For 12 crystals of space group P3m1, the mean nearest-neighbour distance and formation energy listed here come from calculations with PET-OMat-S, carried out in UPET.

| crystal | mean nearest-neighbour distance (Å) | formation energy (eV/atom) |
|---|---|---|
| VGeSnC | 2.1401 | 0.6495 |
| InSbAsN | 2.3693 | 0.3523 |
| CoIrRu | 2.5827 | 0.0936 |
| Fe3Co7 | 2.4677 | 0.0465 |
| HfCdSbN | 2.2743 | −0.0117 |
| NbSi5C6 | 1.9183 | −0.1095 |
| AlCuPt2 | 2.5789 | −0.3336 |
| CoIrRuSi6 | 2.3767 | −0.3953 |
| Zn3HgSeS3 | 2.4045 | −0.5911 |
| Cd8Se3S5 | 2.5908 | −0.6322 |
| Nb4WCN4 | 2.2129 | −0.8199 |
| TaNb2VN4 | 2.1886 | −1.1368 |

The formation energy spans a range from −1.1368 eV/atom for TaNb2VN4 up to 0.6495 eV/atom for VGeSnC. Comparing the mean nearest-neighbour distance with the formation energy reveals no obvious pattern among these crystals. A mean formation energy of −0.6887 eV/atom for the 3 crystals that contain niobium stands against −0.0913 eV/atom for all the others.